Comparing defect formation energy and density of states near the Fermi level across point defects in crystals that contain aluminium

Here we look at 18 point defects in crystals that contain aluminium. For each one the table gives defect formation energy and density of states near the Fermi level, calculated with r2SCAN using VASP 6.6.1.

| crystal | crystal structure | defect | defect formation energy (eV) | DOS within 0.4 eV of the Fermi level (states/eV per atom) |
|---|---|---|---|---|
| TaNb3Al12 | P2/m | Ta-on-Al antisite (site 3 of 6), cell of 32 atoms | 1.9 | 0.25 |
| Al3Cu | C2/m | Cu vacancy, cell of 47 atoms | 0.9 | 0.33 |
| ZrAl3 | I4/mmm | Zr-on-Al antisite (site 1 of 3), cell of 40 atoms | 4.1 | 0.34 |
| CaAl2Ni3 | P6/mmm | Al-on-Ni antisite, cell of 36 atoms | 0.6 | 0.45 |
| Al2WMo5 | P-4m2 | Mo vacancy (site 1 of 2), cell of 31 atoms | 3.6 | 0.49 |
| TiNbAl6 | C2/m | H interstitial, cell of 25 atoms | 0.2 | 0.24 |
| Ti3AlN4 | P-43m | Al vacancy, cell of 31 atoms | 2.0 | 0.47 |
| Al8Mo3 | C2/m | Mo vacancy (12-fold site), cell of 32 atoms | 1.0 | 0.21 |
| Al3Pd2 | P-3m1 | Al-on-Pd antisite, cell of 30 atoms | 0.0 | 0.20 |
| Al6Co3NiRu2 | Pmmm | Ni-on-Ru antisite, cell of 24 atoms | 0.1 | 0.39 |
| Al2Rh | P4/mmm | Rh interstitial, cell of 25 atoms | −0.2 | 0.31 |
| HfAl | P4/mmm | H interstitial, cell of 33 atoms | 0.0 | 0.61 |
| ThAl2Au2 | P4/nmm | Au-on-Th antisite, cell of 30 atoms | 4.0 | 0.40 |
| CrAl | P4/nmm | H interstitial, cell of 33 atoms | 0.2 | 0.45 |
| TiAl6Mo | C2/m | N interstitial, cell of 25 atoms | 0.1 | 0.31 |
| AlCuAg | Imm2 | Al-on-Cu antisite, cell of 27 atoms | 0.5 | 0.21 |
| Al4Ga2PN5 | P3m1 | P-on-Al antisite (site 4 of 4), cell of 36 atoms | 5.9 | 0.05 |
| Al2CoNi | P2_1 | Ni-on-Co antisite, cell of 32 atoms | −0.6 | 0.62 |

The Ni-on-Co antisite in Al2CoNi has the highest density of states near the Fermi level in the table, 0.62 states/eV per atom. At the other end, the P-on-Al antisite in Al4Ga2PN5 has the lowest density of states near the Fermi level, 0.05 states/eV per atom. Put the defect formation energy column next to the density of states near the Fermi level column and no pattern appears. In this set there is no clear link between them. The 3 crystals that contain nickel have a mean density of states near the Fermi level of 0.49 states/eV per atom. For the rest, the mean is 0.32 states/eV per atom. Two points apply to the defects. They are neutral, and their energies are for exchange of atoms with the pure elements.